## Table of density and lattice parameter a for crystals of space group P-6m2 that contain niobium

For 12 crystals of space group P-6m2 that contain niobium, the density and lattice parameter a were calculated with r2SCAN+rVV10 using VASP, and the results are given below. The mean atomic mass is taken from the formula rather than from the calculations.

```
crystal,density (g/cm³),mean atomic mass (u),a (Å)
TiNb,6.59,70.4,2.895
NbW2MoS8,6.11,67.8,3.213
NbMoS4,4.65,52.8,3.262
NbWTe2S2,7.49,99.3,3.331
NbW3Se8,8.37,106.3,3.344
NbW2MoSe8,7.80,99.0,3.345
NbMoSe4,6.47,84.1,3.393
NbNiS4,4.23,46.6,3.393
NbSnS4,4.44,56.6,3.461
NbTeS,6.02,84.2,3.485
NbW2MoTe8,8.33,131.4,3.580
NbReTe4,8.21,131.6,3.674
```

A higher mean atomic mass is, as a rule, accompanied by a higher density. Compare NbTeS and TiNb: the mean atomic mass is 84.2 u for NbTeS and 70.4 u for TiNb, while the density is 6.02 g/cm³ and 6.59 g/cm³. So the crystal with the higher mean atomic mass here has the lower density. Although its atoms are heavier, NbTeS is less dense than TiNb. The reason is the volume per atom: 23.2 Å³ for NbTeS against 17.7 Å³ for TiNb. Density is mean atomic mass over volume per atom, and here the volume outweighs the mass. Another case runs against the trend: NbReTe4 has a higher mean atomic mass than NbW3Se8 (131.6 u and 106.3 u), but the density of NbReTe4 is lower, with 8.21 g/cm³ against 8.37 g/cm³.